PET-OMAD-S calculations in UPET supply the density and volume per atom for the 8 crystals of space group P6_3/mmc of this table. Mean atomic masses come from the chemical formulas, not from the calculations.

| crystal | density (g/cm³) | mean atomic mass (u) | volume per atom (Å³) |
|---|---|---|---|
| Pt | 21.5 | 195.08 | 15.05 |
| Mn3Ir | 13.2 | 89.26 | 11.25 |
| Hf2S | 11.4 | 129.68 | 18.88 |
| Ag3Sb | 9.1 | 111.34 | 20.27 |
| Zr2S | 6.0 | 71.50 | 19.69 |
| NbSnS2 | 5.6 | 68.93 | 20.40 |
| Ti2S | 4.6 | 42.60 | 15.49 |
| MgSe2 | 4.1 | 60.75 | 24.39 |

Where the density is higher, the volume per atom is usually smaller. Ag3Sb has a higher density than Ti2S (9.1 g/cm³ against 4.6 g/cm³). Its volume per atom, at 20.27 Å³, is nevertheless larger than the 15.49 Å³ of Ti2S. Density equals the mean atomic mass divided by the volume per atom. For Ag3Sb the mean atomic mass is 111.34 u, against 42.60 u for Ti2S, which outweighs its larger volume per atom and makes Ag3Sb the denser crystal.